**Current results on density of states near the Fermi level and lattice parameter a for crystals of space group P-62m that contain phosphorus**

The table below lists the density of states near the Fermi level and lattice parameter a I have calculated so far for 14 crystals of space group P-62m that contain phosphorus, using PBEsol in VASP 6.6.1. Mean atomic masses follow from the formulas alone. They are not output of the calculations.

```
crystal  mean atomic mass (u)  DOS within 0.2 eV of the Fermi level (states/eV per atom)  a (Å)
CaHgP                   90.55                                                       0.38   7.43
Zr2P                    71.14                                                       0.68   7.10
Hf3P2S3                 86.70                                                       0.15   7.02
ScGaP                   48.55                                                       0.39   6.94
V3P2Se3                 56.46                                                       0.80   6.93
TaGaP                   93.88                                                       0.46   6.92
NbGaP                   64.53                                                       0.51   6.90
VGaP                    50.55                                                       0.73   6.49
HfRuP                  103.51                                                       0.59   6.37
TiRuP                   59.97                                                       0.75   6.20
CrNiP                   47.22                                                       1.02   6.01
Ru2P                    77.70                                                       0.92   5.98
MnNiP                   48.20                                                       0.61   5.78
Fe2P                    47.55                                                       1.14   5.72
```

Broadly, a crystal with a higher density of states near the Fermi level has a smaller lattice parameter a in these results. The trend fails for Zr2P and TaGaP. Zr2P leads in density of states near the Fermi level, 0.68 states/eV per atom to 0.46 states/eV per atom, and yet its lattice parameter a of 7.10 Å is larger than the 6.92 Å of TaGaP.